This table collects volume per atom, formation energy and density for 14 crystals that contain molybdenum, each calculated with r2SCAN+D3(BJ) in VASP.

```
crystal	volume per atom (Å³)	formation energy (eV/atom)	density (g/cm³)
MoO2 (I4_1/amd)	12.9	-1.923	5.50
VWMoS6 (Cm)	17.5	-1.028	5.53
ReMoS4 (Cm)	17.7	-0.736	6.41
WMoS4 (Pmmn)	17.9	-1.021	6.30
W2Mo2SeS7 (Pm)	18.2	-0.978	6.54
W2MoSeS5 (Cm)	18.4	-0.944	7.05
ReMo3Se3S5 (P3m1)	18.7	-0.771	6.46
WMoTeS3 (Cm)	19.9	-0.793	7.01
Nb2WMoSe4S4 (Pm)	20.0	-0.974	6.30
Mo4Se7S (P3m1)	20.1	-0.785	6.66
Mo4Se7S (R3m)	20.1	-0.788	6.65
Mo2TeSe2S (Pm)	21.0	-0.691	6.72
WMoTe2Se2 (P3m1)	22.9	-0.408	8.38
WMo3S12 (P4)	23.6	-0.505	3.76
```

Crystals with a larger volume per atom mostly have a higher formation energy as well. Nb2WMoSe4S4 and ReMoS4 go against this: Nb2WMoSe4S4 has the larger volume per atom of the two (20.0 Å³ against 17.7 Å³), yet its formation energy is lower, -0.974 eV/atom against -0.736 eV/atom. The largest volume per atom in the table belongs to WMo3S12, at 23.6 Å³, and the smallest to MoO2, at 12.9 Å³. Split by whether they contain tellurium, the crystals differ in mean volume per atom: 21.3 Å³ for those 3, 18.6 Å³ for the others.